Computed density of states near the Fermi level and maximum shift of a host atom for point defects in crystals that contain arsenic

Here are the density of states near the Fermi level and maximum shift of a host atom of 10 point defects in crystals that contain arsenic, as obtained from LDA calculations with VASP 6.6.1.

```
crystal	crystal structure	defect	DOS within 0.4 eV of the Fermi level (states/eV per atom)	max. shift of a host atom (Å)
AlInSbAs	P3m1	Sb-on-Al antisite, cell of 36 atoms	0.10	0.313
Ga2InSbAs2	P3m1	Sb vacancy, cell of 23 atoms	0.12	0.377
In3As2N	P3m1	N-on-As antisite (site 2 of 2), cell of 24 atoms	0.15	0.337
Ga3InAs2N2	Amm2	Ga vacancy (site 1 of 2), cell of 31 atoms	0.15	0.429
Ga3SbAsP	P3m1	Ga vacancy (next to 1 As and 3 Sb), cell of 23 atoms	0.23	0.396
ZrAs2	Pnma	As vacancy (8-fold site), cell of 23 atoms	0.26	0.198
In2Pt10AsP	Pmmm	As-on-In antisite, cell of 28 atoms	0.31	0.035
AlIn2AsP2	P-3m1	As vacancy, cell of 23 atoms	0.32	0.073
Sc2ZrAs2Se2	Pmmm	Sc-on-Se antisite (next to 2 Sc and 2 Zr), cell of 28 atoms	0.33	0.160
KFe2As2	I4/mmm	As vacancy, cell of 24 atoms	0.84	0.184
```

Of all entries, the As vacancy in KFe2As2 has the highest density of states near the Fermi level (0.84 states/eV per atom), while the density of states near the Fermi level of the Sb-on-Al antisite in AlInSbAs is lowest (0.10 states/eV per atom). The density of states near the Fermi level and the maximum shift of a host atom tend to move in opposite directions in this table. The trend breaks for the Ga vacancy in Ga3SbAsP and the Sb-on-Al antisite in AlInSbAs. Although the Ga vacancy in Ga3SbAsP has the higher density of states near the Fermi level of the two (0.23 states/eV per atom and 0.10 states/eV per atom), its maximum shift of a host atom is larger, at 0.396 Å against 0.313 Å.